**Table of lattice parameter c, band gap on the k-point mesh, formation energy and maximum atomic spin moment for crystals of space group P-3c1 that contain oxygen**

The table lists the lattice parameter c, band gap on the k-point mesh, formation energy and maximum atomic spin moment of 10 crystals of space group P-3c1 that contain oxygen, calculated with PBE+U in VASP 6.6.1. A gap below 0.1 eV counts as zero.

```
crystal      c (Å)  gap on the k-point mesh (eV)  formation energy (eV/atom)  max. spin moment of an atom (μB)
V2Zn2Hg2O9   14.84                          0.49                      -1.590                              0.00
Mg2Co2Ir2O9  13.96                          0.00                      -1.700                              2.44
Ti2V4O9      14.23                          1.02                      -2.842                              2.52
Ta2V2Ni2O9   14.51                          1.91                      -2.485                              2.62
SrCr2Si2O8   16.37                          2.22                      -2.788                              2.88
Cr2CdSi2O8   15.60                          2.07                      -2.410                              2.88
CaCr2Si2O8   15.83                          2.20                      -2.778                              2.88
Nb2Mn2Fe2O9  14.55                          0.12                      -2.275                              4.60
Ta2Mn4O9     14.52                          3.03                      -2.684                              4.61
Ta2Mn2Cd2O9  14.53                          2.25                      -2.486                              4.63
```

A larger maximum atomic spin moment is, as a rule, accompanied by a larger band gap on the k-point mesh. Nb2Mn2Fe2O9 departs from this pattern relative to Ta2V2Ni2O9. Its maximum atomic spin moment is larger, 4.60 μB against 2.62 μB, while its band gap on the k-point mesh is smaller, 0.12 eV against 1.91 eV. The largest band gap on the k-point mesh in the table belongs to Ta2Mn4O9, at 3.03 eV, and the smallest to Mg2Co2Ir2O9, at 0.00 eV. Although their maximum atomic spin moments are close (4.60 μB for Nb2Mn2Fe2O9, 4.61 μB for Ta2Mn4O9), the band gap on the k-point mesh of Nb2Mn2Fe2O9 is 0.12 eV and that of Ta2Mn4O9 is 3.03 eV. Splitting the table gives a mean band gap on the k-point mesh of 2.40 eV for the 3 crystals that contain tantalum and 1.16 eV for all others.